The following table gives calculated values of mean nearest-neighbour distance and surface energy for 12 films with (010) faces that contain phosphorus. The calculations were carried out in UPET at the PET-MAD-S 1.6+D3(BJ) level.

```
crystal          crystal structure    film  mean nearest-neighbour distance (Å)  surface energy (J/m²)
In3Sb2P(010)                  Imm2  20.1 Å                               2.6411                  0.566
Sr3P4(010)                    Fdd2   4.3 Å                               2.5821                  0.732
Al2GaAs2P(010)                  Cm   4.0 Å                               2.3359                  0.813
Al2In2As3P(010)                 Cm  10.3 Å                               2.4421                  0.853
In3AsP2(010)                  Imm2  19.2 Å                               2.5477                  0.857
ZnSnAsP(010)                    Cc   8.1 Å                               2.4089                  0.877
AlIn2As2P(010)                  Cm   6.2 Å                               2.4505                  0.882
Al5SbAs3P(010)                Imm2   8.2 Å                               2.4278                  0.920
Ga3AsP2(010)                  Imm2  11.7 Å                               2.3517                  1.028
AlGa5P6(010)                    Cm   5.8 Å                               2.3235                  1.080
AlGa3P2N2(010)                  Cm   8.8 Å                               2.0042                  1.084
CoP2(010)                   P2_1/c   8.3 Å                               2.1576                  2.014
```

A general tendency emerges from the data, in that a lower surface energy is usually found in crystals with a larger mean nearest-neighbour distance. An exception to the trend appears when AlIn2As2P(010) is compared with Al2GaAs2P(010). The mean nearest-neighbour distance of AlIn2As2P(010), 2.4505 Å, is larger than that of Al2GaAs2P(010), 2.3359 Å, and still its surface energy is higher, 0.882 J/m² against 0.813 J/m².